Debye temperature, density, Poisson's ratio and bulk modulus of crystals that contain nitrogen from calculation

We calculated the Debye temperature, density, Poisson's ratio and bulk modulus of 10 crystals that contain nitrogen with PET-MAD-S 1.6, using UPET, and collect the results in the table below.

```
crystal	structure	elastic Debye temperature (K)	density (g/cm³)	Poisson's ratio	bulk modulus (GPa)
ZrHf2W3N6	P3	509.01	12.882	0.27	283.4
Hf2TiC2N	P3m1	587.25	10.665	0.20	233.9
LiTa2InN4	I-4m2	532.62	10.545	0.27	240.9
ZrHfIn2N4	Imma	518.90	9.326	0.24	197.3
ZrMo3N4	P-6m2	658.67	8.528	0.26	288.5
ZrHfTi2N4	P2/m	628.31	8.153	0.24	231.1
ZrMoCN	R3m	581.61	7.811	0.30	264.1
GaIn3N4	P-43m	423.65	6.760	0.31	149.3
YScAlInN4	Pm	634.78	5.896	0.26	193.1
Li5GaTeN2	P4/mmm	373.27	3.001	0.24	38.3
```

Values of the density span the interval between 3.001 g/cm³, found for Li5GaTeN2, and 12.882 g/cm³, found for ZrHf2W3N6. A higher density is, for most of the crystals, accompanied by a higher bulk modulus. Comparing Hf2TiC2N and ZrMo3N4 shows a deviation from this behaviour, since Hf2TiC2N combines a higher density (10.665 g/cm³ against 8.528 g/cm³) with a bulk modulus that is lower (233.9 GPa against 288.5 GPa). For the 4 crystals that contain hafnium, we obtain a mean density of 10.256 g/cm³, while the rest average 7.090 g/cm³.